We calculated volume per atom, formation energy and maximum zone-centre phonon frequency without LO shift for 7 crystals of three elements with MACE-MPA-0+D3(BJ) in MACE 0.3.16, and the results are collected in the table below.

```
crystal  structure  volume per atom (Å³)  formation energy (eV/atom)  max. phonon at Γ, no LO shift (cm⁻¹)
Si5PbN8       R-3m                 9.423                      -0.603                                   854
WMo2Se6         Cm                20.267                      -0.663                                   329
HfSn3S8       C2/m                22.058                      -0.820                                   333
MgZnI4        P2/m                32.498                      -1.101                                   243
ZnSnO2        P4mm                16.503                      -1.260                                   532
Ba2Br2O       Cmmm                30.730                      -2.544                                   361
LaTaO4       P-4m2                12.354                      -3.160                                   668
```

The volume per atom is largest for MgZnI4, at 32.498 Å³, and smallest for Si5PbN8, at 9.423 Å³. Sorting by volume per atom mostly sorts by maximum zone-centre phonon frequency without LO shift in reverse: crystals with a larger volume per atom generally show a lower maximum zone-centre phonon frequency without LO shift. Compare Ba2Br2O with WMo2Se6: Ba2Br2O has the larger volume per atom, 30.730 Å³ against 20.267 Å³, and still its maximum zone-centre phonon frequency without LO shift is higher, 361 cm⁻¹ against 329 cm⁻¹.